The values of effective electron mass and band gap in the table come from PBEsol+D3(BJ) calculations in SIESTA on 13 crystals of four elements. The crystal structures stem from an earlier r2SCAN relaxation. We derive the mean atomic mass from the formula, not from the calculations.

```
crystal             mean atomic mass (u)  electron mass (mₑ)  band gap (eV)
Cs3Bi2AsF18 (P-3)                  51.40                1.62          2.697
KNaIn2Te4 (I422)                  100.27                0.26          0.837
K3NaIn4Te8 (P422)                 101.27                0.25          0.887
ZnAlInO4 (Imma)                    38.74                0.25          2.189
KNa3In4Te8 (P422)                  99.26                0.24          0.709
Al3Ga3In2N8 (Pm)                   39.49                0.19          1.154
AlAgTeS (P1)                       73.63                0.18          1.131
AlAgTeS (C2)                       73.63                0.18          1.157
Al2CuAsSe2 (I-4m2)                 58.40                0.17          0.771
Mg3ZnTe2Se2 (C2)                   68.93                0.15          2.064
MgZnTeSe (Cc)                      74.06                0.13          1.827
MgZn3Te2Se2 (C2)                   79.20                0.11          1.525
MgCdHgSe3 (P3m1)                   95.70                0.05          0.409
```

Of all entries, Cs3Bi2AsF18 has the largest effective electron mass, at 1.62 mₑ, and MgCdHgSe3 has the smallest, at 0.05 mₑ. Across the table, the band gap gives no clear guide to the effective electron mass. The band gaps from PBEsol+D3(BJ) typically underestimate the measured ones.